**Films that contain fluorine: calculated minimum direct gap, ionisation energy and electron affinity**

For 11 films that contain fluorine, the minimum direct gap, ionisation energy and electron affinity given below were calculated with PBEsol using GPAW.

```
crystal          crystal structure                    film  minimum direct gap (eV)  ionisation energy (eV)  electron affinity (eV)
CsBiBrF5(11-20)                  –  8 Å, Br at the surface                      1.9                     7.7                   5.738
NaAsBrF5(001)                    –  8 Å, Br at the surface                      2.9                     7.4                   4.480
SnF2(001)               P2_12_12_1                   8.2 Å                      4.2                     5.8                   2.191
KGaF4(100)                   I-4m2                   3.7 Å                      4.5                     7.9                   3.483
ZnF2(001)                        –  8 Å, Zn at the surface                      3.6                     7.5                   4.031
BaClF(100)                  P4/nmm                   4.3 Å                      5.7                     7.3                   1.630
CdF2(110)                 fluorite                  21.0 Å                      3.0                     7.4                   4.611
NaAsF6(001)                      –   8 Å, F at the surface                      5.3                     9.8                   4.562
CsHF2(100)                       –   9 Å, F at the surface                      6.4                     7.5                   1.095
KF(110)                  rock salt                   7.5 Å                      4.8                     5.6                   0.859
CaCdF4(100)                   C2/m                  18.7 Å                      4.3                     8.0                   3.742
```

- Of all entries, CsBiBrF5(11-20) has the largest electron affinity (5.738 eV) and KF(110) has the smallest (0.859 eV).
- Crystals with a larger minimum direct gap mostly have a smaller electron affinity.
- The tendency does not hold for NaAsF6(001) and SnF2(001). Although NaAsF6(001) has the larger minimum direct gap, 5.3 eV compared with 4.2 eV, its electron affinity of 4.562 eV is larger than the 2.191 eV of SnF2(001).
- BaClF(100) and KF(110) form a further exception: BaClF(100) has the larger minimum direct gap (5.7 eV against 4.8 eV), yet its electron affinity of 1.630 eV is larger than the 0.859 eV of KF(110).